# Crystals that contain nickel: calculated maximum atomic spin moment and mean nearest-neighbour distance

Here I report calculated maximum atomic spin moment and mean nearest-neighbour distance for 7 crystals that contain nickel. All values come from MS1 calculations carried out in VASP.

```
crystal              max. spin moment of an atom (μB)  mean nearest-neighbour distance (Å)
CoNi (R-3m)                                       1.8                                2.438
CoNi (P4/mmm)                                     1.9                                2.419
CoNi (CsCl type)                                  2.0                                2.430
FeNi (P4/mmm)                                     2.8                                2.489
FeCoNi2 (P4/mmm)                                  2.9                                2.467
Fe2CoNi4Pd (P4/mmm)                               3.1                                2.499
FeNi2Pd (P4/mmm)                                  3.3                                2.570
```

A larger mean nearest-neighbour distance mostly goes along with a larger maximum atomic spin moment in this set. An exception: CoNi (R-3m) has a larger mean nearest-neighbour distance than CoNi (P4/mmm) (2.438 Å against 2.419 Å), yet its maximum atomic spin moment of 1.8 μB is smaller than the 1.9 μB of CoNi (P4/mmm). In terms of maximum atomic spin moment, FeNi2Pd (3.3 μB) and CoNi (R-3m) (1.8 μB) mark the two ends of the set. The 4 crystals that contain iron have a mean maximum atomic spin moment of 3.0 μB, against 1.9 μB for the rest.